## Crystals of space group P-6m2: maximum zone-centre phonon frequency without LO shift and bulk modulus

For 12 crystals of space group P-6m2, the maximum zone-centre phonon frequency without LO shift and bulk modulus were calculated at the PET-MAD-S 1.6 level using UPET 0.3.1. The results are collected in the following table.

```
crystal    max. phonon at Γ, no LO shift (cm⁻¹)  bulk modulus (GPa)
LiY6Sc                                    254.9                  33
MgZnGeSb2                                 242.8                  39
BaAlSn                                    295.0                  41
Ca2Y2Bi2C                                 428.0                  48
BaAlGe                                    340.0                  51
BaAlSi                                    417.8                  56
Na2AlBC2                                  989.2                  99
Zr3HfN4                                   637.7                 235
TiNb5N6                                   673.5                 236
Zr2TaNbN4                                 688.5                 239
TiTa2CN2                                  615.7                 254
TaV2N3                                    671.9                 292
```

A higher maximum zone-centre phonon frequency without LO shift mostly goes with a higher bulk modulus in this table. An exception: Na2AlBC2 has a higher maximum zone-centre phonon frequency without LO shift than TiTa2CN2 (989.2 cm⁻¹ and 615.7 cm⁻¹), but the bulk modulus of Na2AlBC2, 99 GPa, is lower than that of TiTa2CN2, 254 GPa.